Below are 12 point defects in crystals that contain lanthanum. For each, the table gives defect formation energy and density of states near the Fermi level, calculated with PBEsol in VASP 6.6.1.

```
crystal      crystal structure                                                             defect  defect formation energy (eV)  DOS within 0.4 eV of the Fermi level (states/eV per atom)
LaPd5                   P6/mmm                         Pd vacancy (8-fold site), cell of 35 atoms                         0.870                                                       0.71
LaPt2Si2                I4/mmm                                   C interstitial, cell of 26 atoms                         0.583                                                       0.41
LaC2                    I4/mmm                                   C interstitial, cell of 25 atoms                         1.199                                                       0.34
La2AuPt3Si4               Amm2         La vacancy (next to 2 Au, 8 Pt and 8 Si), cell of 29 atoms                         4.857                                                       0.42
LaMgGa                   P-62m                                Mg-on-La antisite, cell of 27 atoms                         1.085                                                       0.51
La2TiMoN4                P-6m2                                Ti-on-Mo antisite, cell of 32 atoms                        -2.125                                                       0.24
LaTlHg2                Heusler                                       Tl vacancy, cell of 31 atoms                         0.964                                                       0.46
LaPd2Sb2                P4/nmm                  Sb-on-Pd antisite (4-fold site), cell of 30 atoms                         2.266                                                       0.39
LaH2                  fluorite                                        H vacancy, cell of 47 atoms                         1.459                                                       0.35
LaYZn5Pd5                 P3m1  Zn-on-Pd antisite (next to 3 La, 3 Pd and 6 Zn), cell of 36 atoms                         0.799                                                       0.43
LaIr3                     R-3m                        La vacancy (20-fold site), cell of 35 atoms                         2.833                                                       0.91
LaYSi                   I4/mmm                                  Si interstitial, cell of 31 atoms                        -0.205                                                       0.97
```

At the top of the range is the Si interstitial in LaYSi, with the highest density of states near the Fermi level: 0.97 states/eV per atom. At the bottom is the Ti-on-Mo antisite in La2TiMoN4, with 0.24 states/eV per atom. No clear link between density of states near the Fermi level and defect formation energy appears here. The defects are neutral. Their energies are for atoms exchanged with the pure elements.